**A survey of substitution energy, distance to the site's neighbours and density of states near the Fermi level in point defects in crystals that contain tin**

Here we compare 18 point defects in crystals that contain tin in terms of their substitution energy, distance to the site's neighbours and density of states near the Fermi level. The values were computed with PBEsol, using the unnamed plane-wave code.

| crystal | crystal structure | defect | substitution energy (eV) | mean distance to neighbours (Å) | DOS within 0.4 eV of the Fermi level (states/eV per atom) |
|---|---|---|---|---|---|
| Ba5Sn3 | I4/mcm | In-doped, cell of 32 atoms | 1.0 | 3.7550 | 0.7 |
| Ir5Sn7 | I4mm | Ga-doped, cell of 36 atoms | 0.1 | 2.9350 | 0.4 |
| NaSn2 | C2/m | In-doped, cell of 24 atoms | 0.2 | 2.9088 | 0.2 |
| SiGe4Sn5 | R3m | Sb-doped, cell of 30 atoms | 0.3 | 2.8184 | 0.2 |
| LaNiAuSn2 | Cmme | Bi-doped, cell of 30 atoms | 0.5 | 2.8152 | 0.4 |
| ZrHfSn | P-62m | Nb-doped, cell of 27 atoms | 0.4 | 2.7929 | 0.6 |
| AuSn | NiAs type | Pd-doped, cell of 32 atoms | −0.7 | 2.7734 | 0.3 |
| La5Sn3O | I4/mcm | Cl-doped, cell of 36 atoms | 3.2 | 2.7088 | 0.9 |
| Ni2CuAu3Sn2 | Amm2 | Zn-doped, cell of 32 atoms | −0.4 | 2.6703 | 0.5 |
| Si2GeSn | P-6m2 | Pb-doped, cell of 32 atoms | 0.7 | 2.6281 | 0.1 |
| SnP | rock salt | Al-doped, cell of 32 atoms | −0.4 | 2.6215 | 0.3 |
| Cd2SnSeS2 | I4mm | Ga-doped, cell of 30 atoms | −0.1 | 2.5685 | 0.1 |
| Si4Ge3SnC2 | Cm | Sb-doped, cell of 30 atoms | 0.8 | 2.5497 | 0.1 |
| VCo2Sn | Heusler | Sb-doped, cell of 32 atoms | 0.3 | 2.5473 | 1.1 |
| GeSn | R3m | P-doped, cell of 30 atoms | 0.5 | 2.4949 | 0.2 |
| Si2GeSnC2 | I-4m2 | Ga-doped, cell of 30 atoms | 0.2 | 2.3302 | 0.2 |
| Pt2Si3Sn2C3 | P3m1 | B-doped, cell of 40 atoms | 0.4 | 1.9488 | 0.2 |
| GeSn6C5 | P3m1 | Al-doped, cell of 36 atoms | −1.8 | 1.9278 | 0.1 |

In this table, the density of states near the Fermi level and the substitution energy show no clear relation to each other.

The energies listed are for neutral defects, where atoms are exchanged with the pure elements.